The table lists band gap, electron affinity, maximum atomic spin moment and ionisation energy for 9 films that contain oxygen. All values were calculated with r2SCAN in the unnamed code. Structure relaxation was done separately, with PBEsol.

```
crystal         crystal structure                    film  band gap (eV)  electron affinity (eV)  max. spin moment of an atom (μB)  ionisation energy (eV)
TiNiO3(0001)                  R-3                  18.1 Å          0.467                     7.0                             1.612                     7.5
NiWO4(001)                   P2/c                   9.8 Å          1.595                     5.3                             1.610                     6.9
TiVO4(100)                P-42_1m                   9.1 Å          0.324                     5.4                             1.167                     5.8
Zn2CuGeO4(110)                  –  8 Å, Ge at the surface          1.036                     4.6                             0.620                     5.6
TiCrO4(100)                Pmn2_1                   4.4 Å          0.338                     5.1                             2.189                     5.4
Ti3O5(001)                   Cmcm                   5.0 Å          1.206                     3.7                             0.000                     4.9
MgZn2CuO4(110)                  –  8 Å, Mg at the surface          1.359                     3.5                             0.626                     4.9
HfVO4(001)                 P2_1/c                  15.3 Å          0.166                     4.3                             1.133                     4.5
Sr3Fe2O5(010)                Immm                   3.8 Å          0.952                     1.5                             3.104                     2.5
```

At the top of the range is TiNiO3(0001), with the largest electron affinity: 7.0 eV. At the bottom is Sr3Fe2O5(010), with 1.5 eV. As a rule, a larger electron affinity goes with a higher ionisation energy. Some crystals may not follow it.

Not every crystal fits. HfVO4(001) has a larger electron affinity than MgZn2CuO4(110) (4.3 eV against 3.5 eV), but a lower ionisation energy (4.5 eV against 4.9 eV). Group the crystals by whether they contain titanium. There are 4 that do, with a mean electron affinity of 5.3 eV. The others have a mean of 3.8 eV.